**Calculated minimum direct gaps of crystals of two elements**

The table below collects the calculated minimum direct gaps of 6 crystals of two elements, obtained with v2-sregTM in VASP. All structures had first been relaxed with r2SCAN. The mean atomic mass in the table is not a result of the calculations but follows from the formula.

```
crystal     structure  mean atomic mass (u)  minimum direct gap (eV)
IrAs2          P2_1/c                 114.0                     1.10
ZnTe      zinc blende                  96.5                     1.63
CoAs2          P2_1/c                  69.6                     0.23
SrO         rock salt                  51.8                     3.34
Mg2Si    antifluorite                  25.6                     2.22
SiO2         P4_12_12                  20.0                     5.67
```

As a rule, the mean atomic mass tends to be lower where the minimum direct gap is larger. Against this tendency, IrAs2 has a larger minimum direct gap than CoAs2 (1.10 eV against 0.23 eV) but a higher mean atomic mass (114.0 u against 69.6 u). The minimum direct gap ranges from 0.23 eV for CoAs2 to 5.67 eV for SiO2.